### Change in volume per atom and substitution energy in a set of point defects in crystals that contain aluminium

We calculated the change in volume per atom and substitution energy of 10 point defects in crystals that contain aluminium with PET-OMat-S, using UPET, and the results are collected in the table.

```
crystal,crystal structure,defect,change in volume (%),substitution energy (eV)
Al2Ga3InN6,P3m1,"Cd-doped, cell of 36 atoms",2.634,4.502
Al2CdS4,spinel,"Bi-doped, cell of 28 atoms",2.496,2.332
GaAlN2,P-4m2,"C-doped, cell of 32 atoms",1.203,3.789
Al2GaAs3,P3m1,"In-doped, cell of 48 atoms",0.941,0.364
Al5GaAs6,P3m1,"Cd-doped, cell of 48 atoms",0.820,0.912
Al4CoCu2Ir,Cmm2,"Pd-doped, cell of 32 atoms",0.810,-0.912
Al2Cu,CdI2 type,"Pd-doped, cell of 27 atoms",0.643,-1.330
Al2Mo,Cmmm,"Ga-doped, cell of 54 atoms",0.066,0.180
Al2CuAg,P4mm,"Li-doped, cell of 32 atoms",-0.656,-0.535
Al3GaSb2AsP,Pm,"Ge-doped, cell of 32 atoms",-1.311,0.572
```

The change in volume per atom spans from -1.311 % for Ge-doped Al3GaSb2AsP up to 2.634 % for Cd-doped Al2Ga3InN6. There is a tendency here: where the change in volume per atom is larger, the substitution energy is mostly higher as well. Pd-doped Al4CoCu2Ir does not fit this tendency: its change in volume per atom is larger than that of Ge-doped Al3GaSb2AsP (0.810 % against -1.311 %), yet its substitution energy is lower (-0.912 eV against 0.572 eV). Another case runs against the tendency. Pd-doped Al2Cu has a larger change in volume per atom than Li-doped Al2CuAg, 0.643 % compared with -0.656 %, but its substitution energy of -1.330 eV is lower than the -0.535 eV found for Li-doped Al2CuAg. We treat the defects as neutral, with energies for atoms exchanged with the pure elements.